# Sheets that contain oxygen: ionisation energy, band gap and mean nearest-neighbour distance

The table lists ionisation energy, band gap and mean nearest-neighbour distance for 9 sheets that contain oxygen. All values were calculated with revPBE in SIESTA 5.4.2.

| crystal | ionisation energy (eV) | band gap (eV) | mean nearest-neighbour distance (Å) |
|---|---|---|---|
| WMoO4 | 6.4 | 1.10 | 2.0450 |
| V2Sn3O8 | 5.5 | 2.45 | 1.8457 |
| WMoS2O2 | 5.4 | 1.13 | 2.1651 |
| WO2 | 6.4 | 1.38 | 2.0627 |
| PbO | 3.9 | 2.43 | 2.3954 |
| MoO2 | 6.6 | 0.90 | 2.0509 |
| ZnO | 3.8 | 1.17 | 2.0312 |
| PtO2 | 7.1 | 1.65 | 2.0625 |
| SbBrO | 6.4 | 1.72 | 2.5324 |

Knowing the ionisation energy of a crystal here does not help to guess its band gap.